**Calculated mean nearest-neighbour distance and surface energy of films that contain nickel**

The table below lists the mean nearest-neighbour distance and surface energy of 11 films that contain nickel. All values were calculated with MACE-MPA-0 in MACE 0.3.16.

| crystal | crystal structure | film | mean nearest-neighbour distance (Å) | surface energy (J/m²) |
|---|---|---|---|---|
| In4NiAg(100) | I422 | 6.7 Å | 2.68 | 0.46 |
| Zn4Ni3Ag(010) | Cmmm | 18.0 Å | 2.54 | 1.57 |
| NbNi3(100) | Pmmn | 6.4 Å | 2.53 | 2.17 |
| Fe2CoNi(110) | P4/mmm | 7.2 Å | 2.47 | 2.41 |
| VNi2(010) | Immm | 7.0 Å | 2.46 | 2.88 |
| Fe5Ni(100) | Cmmm | 6.0 Å | 2.44 | 2.31 |
| ZnNiSe2(11-20) | R-3m | 5.4 Å | 2.43 | 0.56 |
| NiCu(11-20) | R-3m | 5.0 Å | 2.43 | 1.99 |
| Ni4Pd(10-11) | R-3m | 4.5 Å | 2.39 | 1.95 |
| Ni2SiGe(010) | Pmc2_1 | 17.2 Å | 2.31 | 1.86 |
| NiO(001) | rock salt | 8.4 Å | 2.12 | 1.49 |

For these crystals, the surface energy and the mean nearest-neighbour distance appear to vary independently of each other.